### Films that contain germanium: calculated work function and surface energy

The table lists 7 films that contain germanium with their work function and surface energy, calculated with PBEsol in Quantum ESPRESSO.

```
crystal,crystal structure,film,work function (eV),surface energy (J/m²)
ScVSiGe(010),Pmc2_1,15.2 Å,4.314,2.1
TaSiGe(0001),P3_212,8.9 Å,4.328,2.3
W3Si5Ge(010),Fmm2,20.5 Å,4.420,2.6
Ta2Si3Ge(010),Amm2,4.6 Å,4.438,2.1
Ge3C(11-20),P-6m2,5.4 Å,4.617,0.4
VGe2B(11-20),P3m1,7.2 Å,4.685,0.3
NiSiGe(110),half-Heusler,5.9 Å,4.881,1.2
```

Of all entries, W3Si5Ge(010) has the highest surface energy (2.6 J/m²) and VGe2B(11-20) has the lowest (0.3 J/m²). Crystals with a higher surface energy mostly have a smaller work function. For W3Si5Ge(010) and ScVSiGe(010), the surface energy is 2.6 J/m² and 2.1 J/m², and the work function is 4.420 eV and 4.314 eV. Here the crystal with the higher surface energy has the larger work function, against the tendency.